### Calculated gap between filled and empty levels and substitution energy of barium-doped crystals that contain hydrogen

Using PBEsol as implemented in VASP 6.6.1, the gap between filled and empty levels and substitution energy were calculated for 6 barium-doped crystals that contain hydrogen. The results are shown below.

| crystal | crystal structure | defect | gap between filled and empty levels (eV) | substitution energy (eV) |
|---|---|---|---|---|
| CaHF | half-Heusler | Ba-doped, cell of 24 atoms | 4.0 | 0.94 |
| CaH2 | Pnma | Ba-doped, cell of 24 atoms | 2.6 | 0.82 |
| Sr2PH | P3m1 | Ba-doped, cell of 36 atoms | 1.5 | -0.03 |
| CsRb3H4 | Pm-3m | Ba-doped, cell of 32 atoms | 0.0 | -0.17 |
| CsKH2F4 | I422 | Ba-doped, cell of 32 atoms | 0.0 | 0.69 |
| CsRbH2 | P4/mmm | Ba-doped, cell of 32 atoms | 0.0 | 0.58 |

Splitting the table helps: the 3 crystals that contain caesium average 0.0 eV in gap between filled and empty levels, while the others average 2.7 eV. On the whole, a larger gap between filled and empty levels goes with a higher substitution energy in this table. A case that runs against it is Ba-doped Sr2PH, whose gap between filled and empty levels of 1.5 eV exceeds the 0.0 eV of Ba-doped CsKH2F4, while its substitution energy of -0.03 eV is lower than the value for Ba-doped CsKH2F4, 0.69 eV. Each defect is neutral, and its energy is taken relative to the pure elements with which atoms are exchanged.